### Density of states near the Fermi level and work function computed for films with (11-20) faces that contain nitrogen

This section treats 10 films with (11-20) faces that contain nitrogen. The table gives their density of states near the Fermi level and work function, each computed with PBE in VASP. The crystal structures used here come from an earlier relaxation with PBEsol.

```
crystal             crystal structure                    film  DOS within 0.2 eV of the Fermi level (states/eV per atom)  work function (eV)
Al5As3N2(11-20)                     –   9 Å, N at the surface                                                       0.52                 5.8
WMoN2(11-20)                    P-6m2                   8.5 Å                                                       0.52                 4.4
Al2InAsN2(11-20)                 P3m1                   8.7 Å                                                       0.06                 4.3
Sc5In5Sb4N6(11-20)                  –  8 Å, Sb at the surface                                                       0.33                 4.1
NbN(11-20)                    WC type                   8.8 Å                                                       0.56                 4.1
TaNbN2(11-20)                   P-6m2                   4.4 Å                                                       0.91                 4.0
Sc2CuGeN4(11-20)                P-6m2                   8.5 Å                                                       0.13                 3.9
ZrHfN2(11-20)                   P-6m2                   9.4 Å                                                       0.51                 3.8
NbMoN2(11-20)                   P-6m2                   4.3 Å                                                       0.61                 3.8
Ti3AlN4(11-20)                   P3m1                   8.0 Å                                                       0.41                 3.4
```

- Among these crystals, TaNbN2(11-20) has the highest density of states near the Fermi level, 0.91 states/eV per atom, and Al2InAsN2(11-20) the lowest, 0.06 states/eV per atom.
- We find no clear connection between the work function and the density of states near the Fermi level of these crystals.
- Averaged over the 3 crystals that contain niobium, the density of states near the Fermi level is 0.69 states/eV per atom. For the rest of the table it is 0.35 states/eV per atom.